**Net spin moment per atom and work function across films that contain nickel**

The table lists 11 films that contain nickel with their net spin moment per atom and work function. I calculated all values with r2SCAN in the unnamed code. Structures had been relaxed with PBE prior to these runs.

```
crystal         crystal structure                     film  net moment per atom (μB)  work function (eV)
Ni2Pd(11-20)                P-3m1                    6.6 Å                     0.667                4.53
Ni4Pd(10-11)                 R-3m                    4.5 Å                     0.722                4.81
Ni3Pt(100)                   C2/m                   12.7 Å                     0.749                4.96
MnAlNiSi(110)               F-43m                    4.0 Å                     0.848                4.58
Cr2NiTe4(001)                C2/m                   11.9 Å                     1.043                4.77
CoNiPt(11-20)                P3m1                    6.6 Å                     1.091                4.67
Fe3Ni5Ru2(101)                  –  10 Å, Ru at the surface                     1.408                5.21
FeNi(101)                  P4/mmm                   16.5 Å                     1.796                4.91
Mn2Fe3Ni5(101)                  –  10 Å, Mn at the surface                     1.975                4.73
Fe2NiRu(110)               P4/mmm                    4.2 Å                     2.111                4.78
Fe2Ni(001)                 I4/mmm                   22.2 Å                     2.111                4.70
```

The 5 crystals that contain iron have a mean net spin moment per atom of 1.880 μB. The others average 0.853 μB. The work function does not follow the net spin moment per atom in any clear way here.